Using MACE 0.3.16 and MACE-MPA-0, we calculated the volume per atom, elastic constant C13 and elastic constant C11 of 8 crystals of four elements, and the table that follows lists them for each crystal.

```
crystal      structure  volume per atom (Å³)  C13 (GPa)  C11 (GPa)
ZrHfMo2N4       P4/mmm                11.220      151.8     411.86
GaInAg2O4        P-6m2                13.977       70.4     153.67
TaNbWP3           P3m1                15.037      159.0     338.05
MnSnPN            P3m1                16.782       47.3      72.13
LiLaCu4Ge4        P4mm                17.792       58.2     114.72
Ga3CuAs2Se2      P-4m2                23.263       48.0     108.47
BeAg2SnSe4         I-4                25.040       40.4      62.79
CaHgSnSe3          P-6                34.595        4.8      13.43
```

- The elastic constant C11 is highest for ZrHfMo2N4, at 411.86 GPa, and lowest for CaHgSnSe3, at 13.43 GPa.
- If you plot the elastic constant C13 against the elastic constant C11, most points follow a rising trend, so a higher elastic constant C11 usually means a higher elastic constant C13.
- You can see an exception in ZrHfMo2N4 and TaNbWP3: ZrHfMo2N4 has the higher elastic constant C11 of the two, 411.86 GPa compared with 338.05 GPa, and still its elastic constant C13 (151.8 GPa) is lower than that of TaNbWP3 (159.0 GPa).
- The 3 crystals that contain tin have a mean elastic constant C11 of 49.45 GPa, while the others average 225.35 GPa.